**Crystals that contain germanium and their calculated Young's modulus, minimum optical phonon frequency and elastic constant C12**

The table below lists the Young's modulus, minimum optical phonon frequency and elastic constant C12 of 15 crystals that contain germanium, as calculated with PET-OMAD-S in UPET.

| crystal | structure | Young's modulus (GPa) | min. optical phonon at Γ (cm⁻¹) | C12 (GPa) |
|---|---|---|---|---|
| Si3Ge | P-4m2 | 121 | 114.1 | 33.9 |
| Ge4SnTe2S3 | R3m | 48 | 35.2 | 27.0 |
| GeSnTeSe | P4/mmm | 63 | −116.8 | 64.3 |
| Si14GeC | P-42m | 140 | 96.2 | 70.6 |
| Ge3Pb | R3m | 49 | 23.6 | 34.2 |
| Mg3ZnGe2O8 | R-3m | 235 | 135.5 | 114.2 |
| Si4GeC | P3m1 | 145 | 84.3 | 52.5 |
| Ti2Pt2SiGe | P-4m2 | 170 | 105.0 | 94.8 |
| Si3Ge | P-3m1 | 121 | 59.7 | 55.3 |
| Ge2SnPb | P3m1 | 49 | 22.8 | 34.5 |
| NaGe2 | CdI2 type | 40 | 120.8 | 32.7 |
| MgGeAs2 | I-42d | 64 | 61.0 | 45.5 |
| HfSiGeC | P3m1 | 121 | 107.2 | 125.7 |
| Sc2GeS4 | I-4m2 | 103 | 59.5 | 37.5 |
| Si2Ge2Sn | R3m | 78 | 31.4 | 41.0 |

In most cases, the crystals whose elastic constant C12 is higher are also those whose Young's modulus is higher. The tendency does not hold in every case. Compare GeSnTeSe and Si3Ge (P-4m2): the former has the higher elastic constant C12 (64.3 GPa against 33.9 GPa), but its Young's modulus is lower (63 GPa against 121 GPa). Of the crystals in the table, HfSiGeC has the highest elastic constant C12, at 125.7 GPa, and Ge4SnTe2S3 the lowest, at 27.0 GPa. Grouping the table, we obtain a mean elastic constant C12 of 82.9 GPa for the 3 crystals that contain carbon and of 51.2 GPa for all others. The phonon frequencies in the table include negative values. These correspond to imaginary frequencies, so the structure cannot be regarded as stable in this form.